## Calculated density of states near the Fermi level and maximum shift of a host atom for point defects in crystals that contain molybdenum

Below are density of states near the Fermi level and maximum shift of a host atom of 6 point defects in crystals that contain molybdenum. All values were calculated in CP2K with optB88-vdW.

```
crystal    crystal structure                                                      defect  DOS within 0.4 eV of the Fermi level (states/eV per atom)  max. shift of a host atom (Å)
Ta2WMoS8                Pmm2         S vacancy (next to 1 Mo and 2 Ta), cell of 23 atoms                                                        0.4                          0.075
TaMoSe2S2              P-6m2                                Se vacancy, cell of 23 atoms                                                        0.5                          0.060
ReMo3S8                 Pmm2                  Mo vacancy (site 3 of 3), cell of 23 atoms                                                        0.6                          0.058
VReMo2S8                Pmm2  Mo-on-S antisite (next to 2 Mo and 1 Re), cell of 24 atoms                                                        0.3                          0.270
TaWMoS6                    –  S vacancy (next to 1 Mo and 2 Ta), sheet, cell of 26 atoms                                                        0.4                          0.081
NbW2MoSe8              P-6m2                          Se-on-W antisite, cell of 36 atoms                                                        0.3                          0.223
```

The Mo-on-S antisite in VReMo2S8 has the largest maximum shift of a host atom (0.270 Å), the Mo vacancy in ReMo3S8 the smallest maximum shift of a host atom (0.058 Å). As the maximum shift of a host atom rises, the density of states near the Fermi level mostly falls. Mean maximum shift of a host atom: 0.072 Å for the 3 crystals that contain tantalum, 0.184 Å for the rest.